We calculated the band gap, electron affinity and mean nearest-neighbour distance for 9 films that contain fluorine, using r2SCAN+D3(BJ)-ATM in the unnamed plane-wave code, and collected the results in the table that follows.

| crystal | crystal structure | film | band gap (eV) | electron affinity (eV) | mean nearest-neighbour distance (Å) |
|---|---|---|---|---|---|
| K2NaAlF6(110) | Fm-3m | 8.6 Å | 6.32 | 1.59 | 2.02 |
| RbSbF6(11-20) | R-3 | 11.6 Å | 6.31 | 3.86 | 2.02 |
| SrF2(311) | fluorite | 5.3 Å | 5.57 | 0.91 | 2.30 |
| KF(110) | rock salt | 20.6 Å | 5.52 | 0.41 | 2.61 |
| BaZnF4(010) | Cmc2_1 | 7.3 Å | 5.40 | 2.24 | 2.09 |
| Li2TiF6(001) | P4_2/mnm | 13.6 Å | 5.15 | 3.66 | 1.89 |
| KCaCO3F(11-20) | P-6m2 | 5.2 Å | 4.71 | 1.25 | 1.77 |
| GaInF6(11-20) | R-3 | 5.2 Å | 4.67 | 5.54 | 1.86 |
| KSrCO3F(11-20) | P-6m2 | 5.2 Å | 4.25 | 1.27 | 1.82 |

There is a tendency here: where the mean nearest-neighbour distance is larger, the band gap is usually larger too. Compare KF(110) with K2NaAlF6(110). The mean nearest-neighbour distance is larger for KF(110) (2.61 Å against 2.02 Å), but the band gap of KF(110) is smaller (5.52 eV against 6.32 eV). If you run down the column, KF(110) has the largest mean nearest-neighbour distance at 2.61 Å, and KCaCO3F(11-20) has the smallest at 1.77 Å.